### Calculated elastic constant C12 and mean nearest-neighbour distance of crystals that contain bromine

This table gives the elastic constant C12 and mean nearest-neighbour distance of 6 crystals that contain bromine. All values were calculated with PBEsol using the unnamed code.

| crystal | structure | C12 (GPa) | mean nearest-neighbour distance (Å) |
|---|---|---|---|
| Cs5RbBr6 | P-3m1 | 7 | 3.56 |
| Na3BrCl2 | P-6m2 | 17 | 2.85 |
| Sr5Br8Cl2 | P4/n | 23 | 3.03 |
| LiCuIBr | P3m1 | 28 | 2.50 |
| BaBr2 | P-62m | 28 | 3.26 |
| CuBr | zinc blende | 50 | 2.42 |

- The mean nearest-neighbour distance ranges from 2.42 Å for CuBr to 3.56 Å for Cs5RbBr6.
- As a rule, though with some exceptions, I find a lower elastic constant C12 for crystals whose mean nearest-neighbour distance is larger.
- For BaBr2 and Na3BrCl2, the trend is reversed: BaBr2 has the larger mean nearest-neighbour distance of the two (3.26 Å and 2.85 Å), but the elastic constant C12 of BaBr2 (28 GPa) is higher than that of Na3BrCl2 (17 GPa).